This table gives calculated minimum direct gap and effective electron mass for 11 crystals that contain oxygen. All values come from BLYP calculations that we run in VASP 6.6.1. Before these calculations, we relax the crystal structures with PBEsol. Calculations of this kind do not show whether all of these crystals can be made, and some of them exist only on paper.

\begin{tabular}{lrr}
\hline
crystal & minimum direct gap (eV) & electron mass (mₑ) \\
\hline
NaAuRe2O8 (I-4) & 1.256 & 0.8 \\
In2O3 (R-3c) & 1.390 & 0.2 \\
BaSrTi2O6 (Fm-3m) & 1.820 & 0.6 \\
YZnGaO4 (R3m) & 2.657 & 0.4 \\
Nb2O5 (C2/c) & 2.786 & 1.2 \\
Ga2O3 (R-3c) & 3.092 & 0.2 \\
ZrO2 (P2\_1/c) & 3.758 & 1.5 \\
ScZn2Al3O8 (R-3m) & 3.870 & 0.4 \\
ZrHf3O8 (P-4m2) & 4.402 & 1.0 \\
Si3CO8 (P3m1) & 5.113 & 0.6 \\
P2O5 (Fdd2) & 5.465 & 0.6 \\
\hline
\end{tabular}

Sorting the crystals by minimum direct gap does not bring the effective electron mass into any clear order.